For 12 crystals of space group I-42d, the table gives the density, minimum optical phonon frequency and maximum zone-centre phonon frequency without LO shift as we calculate them with PET-OMAD-S, using UPET 0.3.1. We take the mean atomic mass from the formula, not from the calculations.

| crystal | density (g/cm³) | min. optical phonon at Γ (cm⁻¹) | mean atomic mass (u) | max. phonon at Γ, no LO shift (cm⁻¹) |
|---|---|---|---|---|
| Cd2TeSe | 5.8 | 35.03 | 108 | 181 |
| In2BiAs | 6.5 | 27.72 | 128 | 206 |
| MgGeSb2 | 4.5 | 35.18 | 85 | 253 |
| SiPbAs2 | 6.5 | 22.58 | 96 | 392 |
| SiSnP2 | 4.1 | 55.43 | 52 | 478 |
| ScInN2 | 5.3 | 128.90 | 47 | 599 |
| YGaN2 | 5.9 | 177.01 | 47 | 632 |
| GaAgO2 | 6.5 | 56.65 | 52 | 713 |
| BSi2As | 3.7 | 142.90 | 35 | 754 |
| InBN2 | 6.7 | 155.67 | 38 | 815 |
| GeO2 | 3.6 | 153.14 | 35 | 890 |
| SiO2 | 2.2 | 130.50 | 20 | 1091 |

The maximum zone-centre phonon frequency without LO shift ranges from 181 cm⁻¹ for Cd2TeSe to 1091 cm⁻¹ for SiO2. Sorting the rows by mean atomic mass shows that the maximum zone-centre phonon frequency without LO shift mostly drops along the way, so a higher mean atomic mass tends to mean a lower maximum zone-centre phonon frequency without LO shift. The tendency does not hold for GaAgO2 and ScInN2. Although GaAgO2 has the higher mean atomic mass of the two, 52 u against 47 u, its maximum zone-centre phonon frequency without LO shift of 713 cm⁻¹ is higher than the 599 cm⁻¹ of ScInN2. Averaged over the 3 crystals that contain oxygen, the maximum zone-centre phonon frequency without LO shift is 898 cm⁻¹, against 479 cm⁻¹ for the remaining crystals.